## Calculated density of states near the Fermi level, change in volume per atom and distance to the site's neighbours of manganese-doped crystals that contain iron

For 12 manganese-doped crystals that contain iron, the density of states near the Fermi level, change in volume per atom and distance to the site's neighbours were calculated with PBEsol, using the unnamed code. The results are given in the table below.

| crystal | crystal structure | defect | DOS within 0.4 eV of the Fermi level (states/eV per atom) | change in volume (%) | mean distance to neighbours (Å) |
|---|---|---|---|---|---|
| FeCoNi | I4mm | Mn-doped, cell of 27 atoms | 1.090 | 0.855 | 2.50 |
| NaFe4Sb12 | Im-3 | Mn-doped, cell of 34 atoms | 0.693 | 0.688 | 2.60 |
| BaFeO3 | P6_3/mmc | Mn-doped, cell of 30 atoms | 0.303 | 0.589 | 1.91 |
| LaFeSi | P4/nmm | Mn-doped, cell of 24 atoms | 0.879 | 0.414 | 2.35 |
| FeGe | P2_13 | Mn-doped, cell of 32 atoms | 0.816 | 0.407 | 2.64 |
| FeGe2 | I4/mcm | Mn-doped, cell of 24 atoms | 0.531 | 0.359 | 2.49 |
| FePd3 | Cu3Au type | Mn-doped, cell of 32 atoms | 0.958 | 0.267 | 2.72 |
| Zr2Fe | I4/mcm | Mn-doped, cell of 24 atoms | 1.115 | 0.154 | 2.71 |
| FeCo2Si | Heusler | Mn-doped, cell of 32 atoms | 0.961 | 0.113 | 2.40 |
| Fe | bcc | Mn-doped, cell of 32 atoms | 0.952 | -0.009 | 2.40 |
| FeCoB | Fmmm | Mn-doped, cell of 36 atoms | 0.880 | -0.140 | 2.44 |
| GaFe3 | P6_3/mmc | Mn-doped, cell of 24 atoms | 0.842 | -0.520 | 2.53 |

There is no clear tendency linking the change in volume per atom to the density of states near the Fermi level here. The largest change in volume per atom in the table belongs to Mn-doped FeCoNi, at 0.855 %, and the smallest to Mn-doped GaFe3, at -0.520 %. Although the density of states near the Fermi level of Mn-doped LaFeSi (0.879 states/eV per atom) is close to that of Mn-doped FeCoB (0.880 states/eV per atom), their change in volume per atom differs clearly: 0.414 % against -0.140 %.